This entry records the formation energy, density and volume per atom of 18 crystals of space group R3m. The values came from SevenNet-l3i5 calculations run in SevenNet 0.13.0. Mean atomic masses were taken from the formulas, not from the calculations.

```json
[
  {"crystal": "Si3SnO8", "formation energy (eV/atom)": -2.3342, "density (g/cm³)": 2.3, "volume per atom (Å³)": 19.768, "mean atomic mass (u)": 27.6},
  {"crystal": "HfTi3MoN5", "formation energy (eV/atom)": -1.4247, "density (g/cm³)": 7.9, "volume per atom (Å³)": 10.241, "mean atomic mass (u)": 48.8},
  {"crystal": "Cd5Se2S3", "formation energy (eV/atom)": -0.6355, "density (g/cm³)": 4.9, "volume per atom (Å³)": 27.656, "mean atomic mass (u)": 81.6},
  {"crystal": "Cd2SeS", "formation energy (eV/atom)": -0.6332, "density (g/cm³)": 5.0, "volume per atom (Å³)": 28.037, "mean atomic mass (u)": 84.0},
  {"crystal": "CdPbSeS", "formation energy (eV/atom)": -0.5196, "density (g/cm³)": 7.1, "volume per atom (Å³)": 25.338, "mean atomic mass (u)": 107.7},
  {"crystal": "ZnHgSe2", "formation energy (eV/atom)": -0.4282, "density (g/cm³)": 6.5, "volume per atom (Å³)": 27.136, "mean atomic mass (u)": 106.0},
  {"crystal": "NbMoSiC", "formation energy (eV/atom)": -0.3751, "density (g/cm³)": 7.0, "volume per atom (Å³)": 13.612, "mean atomic mass (u)": 57.2},
  {"crystal": "NiS", "formation energy (eV/atom)": -0.3703, "density (g/cm³)": 5.5, "volume per atom (Å³)": 13.786, "mean atomic mass (u)": 45.4},
  {"crystal": "CdSnTeSe", "formation energy (eV/atom)": -0.3632, "density (g/cm³)": 6.5, "volume per atom (Å³)": 28.104, "mean atomic mass (u)": 109.4},
  {"crystal": "AlNiRhIr", "formation energy (eV/atom)": -0.3262, "density (g/cm³)": 11.7, "volume per atom (Å³)": 13.473, "mean atomic mass (u)": 95.2},
  {"crystal": "Al3Ga2Sb2As3", "formation energy (eV/atom)": -0.3012, "density (g/cm³)": 4.4, "volume per atom (Å³)": 26.128, "mean atomic mass (u)": 68.9},
  {"crystal": "In2AsP", "formation energy (eV/atom)": -0.2321, "density (g/cm³)": 5.0, "volume per atom (Å³)": 28.032, "mean atomic mass (u)": 83.9},
  {"crystal": "In2SbAs", "formation energy (eV/atom)": -0.1563, "density (g/cm³)": 5.3, "volume per atom (Å³)": 33.090, "mean atomic mass (u)": 106.6},
  {"crystal": "GaInSb2", "formation energy (eV/atom)": -0.1134, "density (g/cm³)": 5.3, "volume per atom (Å³)": 33.321, "mean atomic mass (u)": 107.0},
  {"crystal": "Si7SnC8", "formation energy (eV/atom)": -0.0659, "density (g/cm³)": 3.8, "volume per atom (Å³)": 11.200, "mean atomic mass (u)": 25.7},
  {"crystal": "Co2Ni2Pt", "formation energy (eV/atom)": 0.0398, "density (g/cm³)": 11.8, "volume per atom (Å³)": 12.070, "mean atomic mass (u)": 86.1},
  {"crystal": "Si2GeSn", "formation energy (eV/atom)": 0.0817, "density (g/cm³)": 4.2, "volume per atom (Å³)": 24.590, "mean atomic mass (u)": 61.9},
  {"crystal": "Zn2Ge2C3", "formation energy (eV/atom)": 0.6821, "density (g/cm³)": 5.9, "volume per atom (Å³)": 12.505, "mean atomic mass (u)": 44.6}
]
```

In most cases, a crystal with a higher mean atomic mass also showed a larger volume per atom. One case ran the other way: CdPbSeS, with the higher mean atomic mass (107.7 u against 84.0 u for Cd2SeS), had a volume per atom of 25.338 Å³, smaller than the 28.037 Å³ of Cd2SeS. Averaged over the 3 crystals that contain indium, the volume per atom was 31.481 Å³, against 19.576 Å³ for the rest.